Calculations with HSE06@PBE, run in GPAW, provide the minimum direct gaps of the 10 crystals of three elements listed below. The crystal structures used in these calculations had previously been relaxed with PBEsol. The mean atomic mass is obtained from the formula, not from the computational results.

```
crystal          structure  mean atomic mass (u)  minimum direct gap (eV)
KMgF3     cubic perovskite                 24.08                     9.83
LiGaS2                P2_1                 35.20                     3.53
CaCdF4                C2/m                 38.08                     6.66
AlBiO4                 I-4                 49.99                     3.57
TaNbO5                C2/m                 50.55                     3.72
GeSnC2               P-4m2                 53.84                     2.32
HfGeO3    cubic perovskite                 59.82                     3.03
NaTlF2                R-3m                 66.34                     3.72
ZrHf3S8               Amm2                 73.60                     1.76
Ir2Pb2O7             Fd-3m                 82.80                     0.81
```

The extremes of the minimum direct gap in this set are KMgF3, at 9.83 eV, and Ir2Pb2O7, at 0.81 eV, the former being the largest and the latter the smallest. As a rule, those crystals whose minimum direct gap is larger have a mean atomic mass that is lower. Not every pair follows the trend. TaNbO5, whose minimum direct gap is larger than that of LiGaS2 (3.72 eV versus 3.53 eV), has a mean atomic mass of 50.55 u, which is higher than the 35.20 u found for LiGaS2.